Here are 7 point defects in crystals that contain tantalum with their defect formation energy and maximum gap near the Fermi level. The values come from PBEsol calculations run in SIESTA.

| crystal | crystal structure | defect | defect formation energy (eV) | max. gap near the Fermi level (eV) |
|---|---|---|---|---|
| LuScTa2O8 | P2 | Lu-on-Ta antisite (site 1 of 2), cell of 24 atoms | 4.210 | 4.02 |
| LaYTa2O8 | P2 | O interstitial, cell of 25 atoms | 0.761 | 3.69 |
| NaTaGeO5 | C2/c | O vacancy (next to 1 Ge and 1 Ta), cell of 31 atoms | 3.601 | 2.63 |
| ScTaO4 | Cmmm | Sc vacancy, −3% biaxial strain in the (100) plane, cell of 23 atoms | 14.016 | 2.29 |
| Ta2O5 | Cmmm | Ta interstitial, cell of 29 atoms | 2.390 | 1.75 |
| TaNbO5 | C2/m | Nb-on-Ta antisite, cell of 28 atoms | 0.757 | 1.55 |
| TaAgO3 | R-3c | Ag-on-Ta antisite, cell of 40 atoms | 12.379 | 1.16 |

The largest maximum gap near the Fermi level here belongs to the Lu-on-Ta antisite in LuScTa2O8, at 4.02 eV. The smallest maximum gap near the Fermi level belongs to the Ag-on-Ta antisite in TaAgO3, at 1.16 eV. In this set, knowing the defect formation energy doesn't tell you much about the maximum gap near the Fermi level.

Defect energies are for neutral defects, with atoms exchanged with the pure elements.